Computed change in volume per atom and distance to the site's neighbours of point defects in crystals that contain tantalum

Using the unnamed code at the PBE+D3(BJ) level, we obtain the change in volume per atom and distance to the site's neighbours of 14 point defects in crystals that contain tantalum, listed in the table.

```
crystal     crystal structure                      defect  change in volume (%)  mean distance to neighbours (Å)
TaNb3Se4S4               P3m1                     8.33% N                 -0.54                             2.04
Ta2WMoS8                   Cm  Cl-doped, cell of 24 atoms                  0.00                             2.50
Ta2NiS5                  Cmcm                    12.5% La                  3.50                             2.86
TaNbW2S8                   Cm  Mo-doped, cell of 24 atoms                 -0.06                             2.42
TaS3                   P2_1/m  Se-doped, cell of 48 atoms                  0.59                             2.66
HfTaSe3S                   Cm                      25% Sb                  1.16                             2.86
TaMo3Se2S6                 Pm  Cl-doped, cell of 24 atoms                  0.31                             2.49
TaNbTe2S2               P-6m2                    12.5% Br                  0.37                             2.65
TaS2                 P6_3/mmc                    6.25% Cl                  0.73                             2.57
TaWSeS3                  P3m1                      25% Nb                 -0.04                             2.51
TaPt3Se6S2                 Pm  Sb-doped, cell of 36 atoms                  0.22                             2.73
HfTaSeS3                 P3m1   Y-doped, cell of 24 atoms                  0.75                             2.63
TaSe2                P6_3/mmc   V-doped, cell of 24 atoms                 -1.04                             2.54
TaMoS4                  P-6m2                    8.33% Sb                  0.90                             2.58
```

The table shows a tendency for the change in volume per atom to increase with the distance to the site's neighbours. Sb-doped TaPt3Se6S2 departs from this tendency. Its distance to the site's neighbours is larger than that of TaS2 with 6.25% Cl (2.73 Å against 2.57 Å), but its change in volume per atom is smaller (0.22 % against 0.73 %). Ta2NiS5 with 12.5% La gives the largest change in volume per atom, 3.50 %. At the other end, V-doped TaSe2 gives -1.04 %.